The table lists surface energy and band gap for 8 films that contain cadmium, calculated with PBEsol in Quantum ESPRESSO.

```
crystal           crystal structure    film  surface energy (J/m²)  band gap (eV)
Al5Cd2(100)                  I4/mmm   4.4 Å                   0.95           0.00
CdRh2Sn(110)                Heusler   6.8 Å                   1.27           0.00
CdIr4(10-11)                   R-3m   4.7 Å                   2.43           0.00
SrCd2As2(0001)                P-3m1  14.7 Å                   0.51           0.19
Zn2CdHg3Te6(010)                 Cm  20.1 Å                   0.19           0.61
BaCdAsF(100)                 P4/nmm  13.1 Å                   0.67           0.96
CdS2(001)                      Pa-3   6.3 Å                   0.27           1.16
ZnCd2SeS2(100)                 Imm2   8.1 Å                   0.41           1.72
```

Of all entries, CdIr4(10-11) reaches the highest surface energy (2.43 J/m²), while Zn2CdHg3Te6(010) has the lowest (0.19 J/m²). The band gap and the surface energy tend to move in opposite directions across the table. ZnCd2SeS2(100) and Zn2CdHg3Te6(010) go against this: ZnCd2SeS2(100) has the larger band gap (1.72 eV against 0.61 eV), yet its surface energy is higher, 0.41 J/m² against 0.19 J/m².